# Worked example with point defects in crystals that contain gallium: outward shift of the neighbours, maximum shift of a host atom and maximum gap near the Fermi level

The table below lists the outward shift of the neighbours, maximum shift of a host atom and maximum gap near the Fermi level of 10 point defects in crystals that contain gallium, all calculated with PBE+D3(BJ) in GPAW 26.7.0.

```json
[
  {"crystal": "GaIn3Se4", "crystal structure": "P3m1", "defect": "In vacancy (site 3 of 3), cell of 31 atoms", "mean outward shift of neighbours (Å)": -0.761, "max. shift of a host atom (Å)": 1.35, "max. gap near the Fermi level (eV)": 0.252},
  {"crystal": "Ga4TeSe2S", "crystal structure": "P3m1", "defect": "Te vacancy, cell of 31 atoms", "mean outward shift of neighbours (Å)": -0.327, "max. shift of a host atom (Å)": 0.35, "max. gap near the Fermi level (eV)": 0.320},
  {"crystal": "Ga2In2TeSe3", "crystal structure": "P3m1", "defect": "Se vacancy (site 1 of 3), cell of 31 atoms", "mean outward shift of neighbours (Å)": -0.278, "max. shift of a host atom (Å)": 0.28, "max. gap near the Fermi level (eV)": 0.222},
  {"crystal": "Ga2SeS", "crystal structure": "P-6m2", "defect": "Se vacancy, cell of 31 atoms", "mean outward shift of neighbours (Å)": -0.250, "max. shift of a host atom (Å)": 0.26, "max. gap near the Fermi level (eV)": 0.460},
  {"crystal": "Ga4SeS3", "crystal structure": "P3m1", "defect": "S vacancy (site 2 of 3), −2.4% biaxial strain in the (0001) plane, cell of 31 atoms", "mean outward shift of neighbours (Å)": -0.201, "max. shift of a host atom (Å)": 0.20, "max. gap near the Fermi level (eV)": 0.621},
  {"crystal": "GaS", "crystal structure": "P6_3/mmc", "defect": "S vacancy, +0.8% biaxial strain in the (0001) plane, cell of 31 atoms", "mean outward shift of neighbours (Å)": -0.176, "max. shift of a host atom (Å)": 0.18, "max. gap near the Fermi level (eV)": 0.540},
  {"crystal": "Ga2TeSe", "crystal structure": "P3m1", "defect": "Se-on-Te antisite (site 1 of 2), cell of 32 atoms", "mean outward shift of neighbours (Å)": -0.058, "max. shift of a host atom (Å)": 0.06, "max. gap near the Fermi level (eV)": 0.322},
  {"crystal": "GaAlP2", "crystal structure": "R3m", "defect": "P-on-Al antisite, cell of 28 atoms", "mean outward shift of neighbours (Å)": 0.033, "max. shift of a host atom (Å)": 0.11, "max. gap near the Fermi level (eV)": 1.046},
  {"crystal": "GaInS2", "crystal structure": "P-3m1", "defect": "S-on-Ga antisite, +0.75% biaxial strain in the (0001) plane, cell of 32 atoms", "mean outward shift of neighbours (Å)": 0.136, "max. shift of a host atom (Å)": 0.65, "max. gap near the Fermi level (eV)": 0.834},
  {"crystal": "GaSe", "crystal structure": "R3m", "defect": "Se-on-Ga antisite (site 2 of 2), −1% biaxial strain in the (0001) plane, cell of 28 atoms", "mean outward shift of neighbours (Å)": 0.197, "max. shift of a host atom (Å)": 0.34, "max. gap near the Fermi level (eV)": 0.770}
]
```

As a general pattern, the maximum gap near the Fermi level tends to be larger where the outward shift of the neighbours is larger. Some crystals may not follow it. Looking closely, the Se-on-Te antisite in Ga2TeSe and the S vacancy in Ga4SeS3 do not fit the pattern. The outward shift of the neighbours is −0.058 Å for the Se-on-Te antisite in Ga2TeSe and −0.201 Å for the S vacancy in Ga4SeS3, while the maximum gap near the Fermi level is 0.322 eV for the Se-on-Te antisite in Ga2TeSe and 0.621 eV for the S vacancy in Ga4SeS3, so the maximum gap near the Fermi level of the Se-on-Te antisite in Ga2TeSe is smaller.

Here is another way to group the data. Taking only the 7 crystals that contain selenium, the mean maximum gap near the Fermi level is 0.424 eV. All the others give 0.807 eV. The largest maximum gap near the Fermi level belongs to the P-on-Al antisite in GaAlP2, at 1.046 eV. At the other end sits the Se vacancy in Ga2In2TeSe3, whose maximum gap near the Fermi level of 0.222 eV is the smallest in the table.